Calculations with PBE in GPAW supply the formation energies of the 10 crystals that contain silver gathered in the following table. Mean atomic masses are taken from the formula rather than from the calculations.

<table>
<tr><th>crystal</th><th>structure</th><th>formation energy (eV/atom)</th><th>mean atomic mass (u)</th></tr>
<tr><td>Sr2AgO4</td><td>I4/mmm</td><td>−1.58</td><td>50</td></tr>
<tr><td>MgAgAsS3</td><td>Cc</td><td>−0.54</td><td>51</td></tr>
<tr><td>Cs4LiAgBi2</td><td>Amm2</td><td>−0.39</td><td>133</td></tr>
<tr><td>AgAuPb4</td><td>I422</td><td>−0.06</td><td>189</td></tr>
<tr><td>Ti2Co3Ag</td><td>R-3m</td><td>0.00</td><td>63</td></tr>
<tr><td>AgHg</td><td>P2_13</td><td>0.07</td><td>154</td></tr>
<tr><td>In2NiCu2Ag</td><td>P-6m2</td><td>0.08</td><td>87</td></tr>
<tr><td>InCu2Ag3</td><td>P-6m2</td><td>0.11</td><td>94</td></tr>
<tr><td>NiAg2Hg</td><td>C2/m</td><td>0.15</td><td>119</td></tr>
<tr><td>CoAgC2</td><td>Amm2</td><td>0.76</td><td>48</td></tr>
</table>

Between Sr2AgO4 and CoAgC2 lies the full spread in formation energy, from −1.58 eV/atom to 0.76 eV/atom. In this table the formation energy and the mean atomic mass show no clear relation.

Not all of these crystals are necessarily makeable, and calculations of this kind do not settle the question. Some exist only on paper.